Crystals of two elements, calculated mean nearest-neighbour distance, density and maximum zone-centre phonon frequency without LO shift

Values of mean nearest-neighbour distance, density and maximum zone-centre phonon frequency without LO shift are given for 11 crystals of two elements. All were obtained from SevenNet-l3i5 calculations performed with SevenNet 0.13.0.

| crystal | structure | mean nearest-neighbour distance (Å) | density (g/cm³) | max. phonon at Γ, no LO shift (cm⁻¹) |
|---|---|---|---|---|
| WMo | CsCl type | 2.75 | 14.49 | 108.8 |
| AlIr | CsCl type | 2.61 | 13.25 | 257.9 |
| Hf2Cd | I4/mmm | 3.06 | 11.85 | 135.5 |
| Co5Ir | Amm2 | 2.47 | 11.58 | 299.2 |
| Cd7Pd3 | Im-3m | 2.80 | 8.43 | 188.0 |
| HgSe | P3_221 | 2.55 | 7.99 | 215.7 |
| SnPb3 | R3m | 3.00 | 7.22 | 131.1 |
| MnAl | CsCl type | 2.55 | 5.31 | 305.1 |
| BAs | zinc blende | 2.09 | 5.08 | 534.2 |
| ZrS2 | P4_2/nmc | 2.58 | 4.03 | 357.7 |
| BeH2 | P3_121 | 1.43 | 0.81 | 1950.2 |

The density ranges from 0.81 g/cm³ for BeH2 to 14.49 g/cm³ for WMo. Where the density is higher, the maximum zone-centre phonon frequency without LO shift is mostly lower. Although AlIr has a higher density than SnPb3 (13.25 g/cm³ and 7.22 g/cm³), its maximum zone-centre phonon frequency without LO shift of 257.9 cm⁻¹ is higher than the 131.1 cm⁻¹ of SnPb3. Another exception concerns Co5Ir and HgSe. The density of Co5Ir, 11.58 g/cm³, is higher than that of HgSe, 7.99 g/cm³, yet the maximum zone-centre phonon frequency without LO shift of Co5Ir, 299.2 cm⁻¹, is higher than that of HgSe, 215.7 cm⁻¹.